Below are the minimum direct gap, bulk modulus and transverse speed of sound of 10 crystals with the half-Heusler structure. All values come from PBEsol calculations run in the unnamed plane-wave code.

| crystal | minimum direct gap (eV) | bulk modulus (GPa) | transverse speed of sound (km/s) |
|---|---|---|---|
| TiNiSi | 1.29 | 171 | 4.35 |
| HfRhP | 0.98 | 180 | 2.42 |
| TiPtGe | 1.80 | 167 | 2.52 |
| TaIrGe | 1.61 | 216 | 2.42 |
| LaNiBi | 0.79 | 81 | 2.14 |
| ScPtSb | 0.87 | 125 | 2.48 |
| ThPtSn | 0.78 | 120 | 1.96 |
| TiNiGe | 1.39 | 161 | 3.66 |
| ThNiSn | 0.27 | 110 | 2.30 |
| HfNiGe | 1.22 | 158 | 2.91 |

In general, the minimum direct gap is larger where the transverse speed of sound is higher, with some exceptions. Against this trend, TiNiSi has a higher transverse speed of sound than TiPtGe (4.35 km/s and 2.52 km/s), but its minimum direct gap of 1.29 eV is smaller than the 1.80 eV of TiPtGe.